Mean nearest-neighbour distance and formation energy in crystals that contain tin

I calculated the mean nearest-neighbour distance and formation energy of 19 crystals that contain tin with rev-vdW-DF2, using VASP, and the table lists the results. The column of mean atomic mass needs no calculation, since the formula fixes it.

<table>
<tr><th>crystal</th><th>mean atomic mass (u)</th><th>mean nearest-neighbour distance (Å)</th><th>formation energy (eV/atom)</th></tr>
<tr><td>TaSn3SeS7 (P3m1)</td><td>70.04</td><td>2.57</td><td>−0.6091</td></tr>
<tr><td>SnPbSe3 (P3m1)</td><td>112.56</td><td>2.81</td><td>−0.3671</td></tr>
<tr><td>GeSnS2 (Cc)</td><td>63.86</td><td>2.50</td><td>−0.4946</td></tr>
<tr><td>VSn2Se6 (R-3)</td><td>84.69</td><td>2.56</td><td>−0.4151</td></tr>
<tr><td>TaPtSnS6 (P3m1)</td><td>76.34</td><td>2.49</td><td>−0.6899</td></tr>
<tr><td>GeSnBi4Se8 (C2/m)</td><td>118.50</td><td>2.87</td><td>−0.3767</td></tr>
<tr><td>Na2HfSnO4 (Cm)</td><td>50.90</td><td>2.12</td><td>−2.0967</td></tr>
<tr><td>GeSnO3 (R-3)</td><td>47.87</td><td>2.02</td><td>−1.5425</td></tr>
<tr><td>Nb2Sn2SeS7 (P3m1)</td><td>60.55</td><td>2.56</td><td>−0.6515</td></tr>
<tr><td>TiTa2Sn2Se10 (P3m1)</td><td>95.79</td><td>2.65</td><td>−0.6363</td></tr>
<tr><td>Cu2SnPbSe5 (P3m1)</td><td>94.21</td><td>2.65</td><td>−0.2044</td></tr>
<tr><td>GeSnBi2Se5 (R3m)</td><td>111.57</td><td>2.83</td><td>−0.3414</td></tr>
<tr><td>SiSnPbC (Pmm2)</td><td>91.50</td><td>2.22</td><td>0.3827</td></tr>
<tr><td>Sn4Se3S (Pm)</td><td>92.98</td><td>2.74</td><td>−0.5033</td></tr>
<tr><td>Cu2SnPbTe5 (P3m1)</td><td>121.22</td><td>2.82</td><td>−0.0864</td></tr>
<tr><td>Sn4Te7Se (P3m1)</td><td>120.58</td><td>3.04</td><td>−0.0681</td></tr>
<tr><td>Ti2SnS6 (P-31m)</td><td>45.20</td><td>2.46</td><td>−1.0781</td></tr>
<tr><td>PtSnSe3S (C2/m)</td><td>97.13</td><td>2.52</td><td>−0.3948</td></tr>
<tr><td>MoSn2Te6 (R-3)</td><td>122.11</td><td>2.80</td><td>−0.1146</td></tr>
</table>

I see a general tendency for the mean nearest-neighbour distance to be larger in crystals whose mean atomic mass is higher. Compare SiSnPbC and Nb2Sn2SeS7. Although the mean atomic mass of SiSnPbC (91.50 u) is higher than that of Nb2Sn2SeS7 (60.55 u), the mean nearest-neighbour distance of SiSnPbC (2.22 Å) is smaller than that of Nb2Sn2SeS7 (2.56 Å).